**Band gap and bulk modulus of crystals that contain tin: Calculated Values**

For 10 crystals that contain tin, the band gap and bulk modulus were calculated with LDA using the unnamed code, and the table gives the results.

| crystal | band gap (eV) | bulk modulus (GPa) |
|---|---|---|
| ZrSnTe (P4/nmm) | 0.00 | 99 |
| PbSnS2 (Pmc2_1) | 0.77 | 46 |
| PbSnS2 (R-3m) | 0.25 | 65 |
| ZnSnP2 (I-42d) | 0.81 | 78 |
| CoSn (P6/mmm) | 0.00 | 158 |
| CaSnO3 (R-3) | 3.23 | 140 |
| SrSnO3 (Pm-3m) | 1.72 | 172 |
| CoSn2 (I4/mcm) | 0.00 | 128 |
| CsSnI3 (cubic perovskite) | 0.00 | 21 |
| SnClF (Pnma) | 2.95 | 24 |

No clear link between the bulk modulus and the band gap appears in these data.